The table below lists the effective electron mass, minimum direct gap and mean nearest-neighbour distance of 10 crystals that contain germanium. All values were calculated with r2SCAN in VASP 6.6.1.

```
crystal,electron mass (mₑ),minimum direct gap (eV),mean nearest-neighbour distance (Å)
Zn2GePb2O8 (C2/m),0.2,0.88,1.9606
Ge5SnN8 (Pm),0.2,2.02,1.8490
Si3Ge3N8 (P31c),0.4,4.19,1.7599
Si3Ge3N8 (Cc),0.4,4.09,1.7502
Ba6GeO8 (Fm-3m),0.4,1.13,2.3632
Cs2GeH6 (Fm-3m),0.4,2.37,1.9954
Si5GeP8 (Cc),0.4,0.79,2.2352
GeSn3O8 (P312),0.5,2.81,1.8486
HfPdGe (half-Heusler),0.7,1.80,2.6374
Ge2Se3S (C2),0.8,2.27,2.3138
```

The largest mean nearest-neighbour distance in this set belongs to HfPdGe (2.6374 Å) and the smallest to Si3Ge3N8 (Cc) (1.7502 Å). The minimum direct gap and the mean nearest-neighbour distance move mostly in opposite directions: a larger minimum direct gap usually goes with a smaller mean nearest-neighbour distance. The tendency does not hold for HfPdGe compared with Si5GeP8. With 1.80 eV its minimum direct gap is larger than the 0.79 eV of Si5GeP8, while its mean nearest-neighbour distance of 2.6374 Å is larger than 2.2352 Å.